This table covers 8 crystals of space group P3m1. For each, the Poisson's ratio, bulk modulus and Young's modulus were computed with r2SCAN. The unnamed code was used.

| crystal | Poisson's ratio | bulk modulus (GPa) | Young's modulus (GPa) |
|---|---|---|---|
| Ag2RhIr | 0.3342 | 178.8 | 177.8 |
| HfWSi | 0.4028 | 161.4 | 94.2 |
| Al6SbAs5 | 0.2526 | 71.3 | 105.9 |
| Ga6SbAs5 | 0.2338 | 67.0 | 107.0 |
| In6SbAs5 | 0.2917 | 54.4 | 68.0 |
| CdHg2Se3 | 0.3752 | 50.5 | 37.9 |
| Zn5HgTe5S | 0.3095 | 49.9 | 57.0 |
| CsScWMoO8 | 0.2315 | 29.7 | 47.8 |

- When the crystals are compared, a higher Young's modulus is usually matched by a higher bulk modulus.
- Against this tendency, the bulk modulus of Ga6SbAs5 (67.0 GPa) is lower than that of HfWSi (161.4 GPa), although Ga6SbAs5 has a higher Young's modulus (107.0 GPa against 94.2 GPa).
- No steady rise or fall in Young's modulus is found down the group: Al6SbAs5 105.9 GPa, Ga6SbAs5 107.0 GPa, In6SbAs5 68.0 GPa. Only one element is changed.